We calculate the density of states near the Fermi level, maximum atomic spin moment and work function of 10 films that contain nickel with LDA in SIESTA, and the table below gives the results. A relaxation with PBEsol provides the crystal structures for these calculations.

| crystal | crystal structure | film | DOS within 0.2 eV of the Fermi level (states/eV per atom) | max. spin moment of an atom (μB) | work function (eV) |
|---|---|---|---|---|---|
| MnFeNiPd(110) | Pmm2 | 6.4 Å | 0.916 | 3.79 | 4.86 |
| FeCoNi2(110) | Pmmm | 8.0 Å | 0.970 | 2.73 | 5.15 |
| FeNi(10-10) | R-3m | 5.7 Å | 1.161 | 2.96 | 4.65 |
| NiCu(001) | C2/m | 11.5 Å | 1.197 | 0.22 | 4.57 |
| MnFeNi2(110) | Pmmm | 6.0 Å | 1.319 | 3.44 | 4.81 |
| CoNi3(0001) | P6_3/mmc | 8.0 Å | 1.444 | 1.71 | 5.31 |
| CoNi(11-20) | R-3m | 3.7 Å | 1.626 | 1.88 | 4.58 |
| NiPd(10-10) | P-3m1 | 9.2 Å | 1.705 | 0.78 | 5.30 |
| CoNi2Pt3(110) | P4/mmm | 5.7 Å | 1.713 | 1.93 | 5.47 |
| NiPt(11-20) | R-3m | 6.7 Å | 1.735 | 0.84 | 4.79 |

Sorting by work function leaves the density of states near the Fermi level without a clear pattern. CoNi2Pt3(110) has the largest work function in the table, 5.47 eV, and NiCu(001) has the smallest work function, 4.57 eV.